Computed values of density and mean nearest-neighbour distance for crystals of two elements

The following table gives 14 crystals of two elements together with their density and mean nearest-neighbour distance, as obtained from SevenNet-0 calculations run in SevenNet 0.13.0. Unlike the other columns, the mean atomic mass needs no calculation of this kind, since it is fixed by the formula.

| crystal | density (g/cm³) | mean atomic mass (u) | mean nearest-neighbour distance (Å) |
|---|---|---|---|
| SiO2 (I-42d) | 2.12 | 20.03 | 1.63 |
| MnSi (P2_13) | 5.95 | 41.51 | 2.28 |
| Fe3Ni (C2/m) | 8.07 | 56.56 | 2.49 |
| ZnNi (P4/mmm) | 8.54 | 62.04 | 2.52 |
| ZrS2 (Pbcn) | 3.72 | 51.78 | 2.55 |
| TiFe (CsCl type) | 6.67 | 51.86 | 2.56 |
| HfCo2 (cubic Laves) | 12.07 | 98.79 | 2.57 |
| Al2Cu (CdI2 type) | 4.45 | 39.17 | 2.57 |
| TaW3 (Fm-3m) | 18.32 | 183.12 | 2.78 |
| Pd2Pt (I4/mmm) | 14.53 | 135.97 | 2.79 |
| TiTe (NiAs type) | 6.77 | 87.73 | 2.80 |
| Ti3Nb (I4/mmm) | 5.57 | 59.13 | 2.87 |
| SnSb7 (R3m) | 6.29 | 121.38 | 2.93 |
| Y3Al2 (P4_2/mnm) | 4.09 | 64.14 | 3.02 |

TaW3 stands out with the highest density in the table (18.32 g/cm³), while the lowest density belongs to SiO2 (2.12 g/cm³). If you sort the table by mean atomic mass, you will find that a higher mean atomic mass generally means a higher density. Not every pair follows this pattern. Compare SnSb7 and ZnNi: SnSb7 has the higher mean atomic mass, 121.38 u to 62.04 u, and still its density, 6.29 g/cm³, is lower than the 8.54 g/cm³ of ZnNi. Even with heavier atoms, SnSb7 ends up less dense than ZnNi. Its volume per atom is 32.06 Å³, compared with 12.07 Å³ for ZnNi. As density is the ratio of mean atomic mass to volume per atom, the larger volume of SnSb7 explains the result. We see a further exception when Y3Al2 is compared with TiFe. Here Y3Al2 has the higher mean atomic mass, 64.14 u against 51.86 u for TiFe. Its density, however, is lower: 4.09 g/cm³ for Y3Al2 and 6.67 g/cm³ for TiFe. The lower density of Y3Al2 compared with TiFe comes from the larger space its atoms occupy, 26.03 Å³ per atom against 12.91 Å³. This is enough to overcome the heavier atoms of Y3Al2, because density is simply mass per atom divided by volume per atom.